### Maximum gap near the Fermi level and substitution energy for point defects in crystals that contain aluminium

The maximum gap near the Fermi level and substitution energy below were calculated for 12 point defects in crystals that contain aluminium with PBEsol, using SIESTA.

| crystal | crystal structure | defect | max. gap near the Fermi level (eV) | substitution energy (eV) |
|---|---|---|---|---|
| LaAlO3 | R-3c | K-doped, cell of 40 atoms | 3.91 | 7.989 |
| AlGaCu2O4 | P-3m1 | Sn-doped, −1.2% biaxial strain in the (0001) plane, cell of 32 atoms | 0.89 | 6.777 |
| AlPO4 | I-4 | Si-doped, cell of 30 atoms | 5.74 | 4.574 |
| AlGaIn2N4 | P3m1 | Cd-doped, cell of 32 atoms | 0.66 | 4.550 |
| AlN | zinc blende | S-doped, cell of 54 atoms | 3.03 | 3.626 |
| Al5InN6 | P3m1 | Ge-doped, cell of 48 atoms | 1.36 | 3.571 |
| AlCuGeSe4 | I-4 | Zn-doped, cell of 35 atoms | 1.01 | 1.431 |
| Al6Sb5As | Pm | Ge-doped, cell of 24 atoms | 0.74 | 0.821 |
| AlGaO3 | R3c | Si-doped, cell of 40 atoms | 3.69 | 0.574 |
| AlCuTe2 | I-42d | Ga-doped, cell of 32 atoms | 1.01 | 0.258 |
| AlGaAg2O4 | P-3m1 | Sc-doped, cell of 32 atoms | 1.00 | −1.072 |
| AlGa2N3 | Immm | Zr-doped, cell of 30 atoms | 1.47 | −2.021 |

The highest substitution energy belongs to K-doped LaAlO3 (7.989 eV), the lowest to Zr-doped AlGa2N3 (−2.021 eV). In this table, substitution energy and maximum gap near the Fermi level show no clear relation. With almost equal substitution energies, 4.574 eV and 4.550 eV, Si-doped AlPO4 and Cd-doped AlGaIn2N4 still differ clearly in maximum gap near the Fermi level: 5.74 eV against 0.66 eV.